Crystals of four elements: volume per atom, maximum zone-centre phonon frequency without LO shift and minimum optical phonon frequency

Listed below are 9 crystals of four elements together with their volume per atom, maximum zone-centre phonon frequency without LO shift and minimum optical phonon frequency, as obtained from calculations with PET-MAD-S 1.6 in UPET. The mean atomic mass in the table is not a calculated result but follows directly from the chemical formula.

```
crystal,structure,mean atomic mass (u),volume per atom (Å³),"max. phonon at Γ, no LO shift (cm⁻¹)",min. optical phonon at Γ (cm⁻¹)
BaSrCdAs2,P3m1,97,30.64,160,54
BaSrLi2Br6,P4/mmm,72,27.02,341,-56
Al2Ga2InAs5,Imm2,68,23.92,382,53
HfTi2NbSi4,Pmm2,60,15.74,392,-52
BaCdW2O8,I-4,62,14.53,955,55
HfWMoC2,R3m,96,12.47,571,90
AgAuB4C4,P2/m,40,11.52,1048,27
HfNb2V2N5,R3m,54,10.18,612,87
Li2SbPO6,R-3,26,8.73,862,169
```

In general, the volume per atom is smaller where the maximum zone-centre phonon frequency without LO shift is higher. A counterexample is provided by BaCdW2O8 and HfNb2V2N5. The former has the higher maximum zone-centre phonon frequency without LO shift, 955 cm⁻¹ as opposed to 612 cm⁻¹, but the larger volume per atom, 14.53 Å³ as opposed to 10.18 Å³. Of all crystals listed, BaSrCdAs2 shows the largest volume per atom (30.64 Å³). At the other end of the range stands Li2SbPO6, with 8.73 Å³. The phonon frequencies are listed in the table, where imaginary values are reported as negative numbers. Any such value implies that the structure is unstable in this configuration. These calculations do not establish that each of the crystals can be prepared, and some have so far been described only on paper.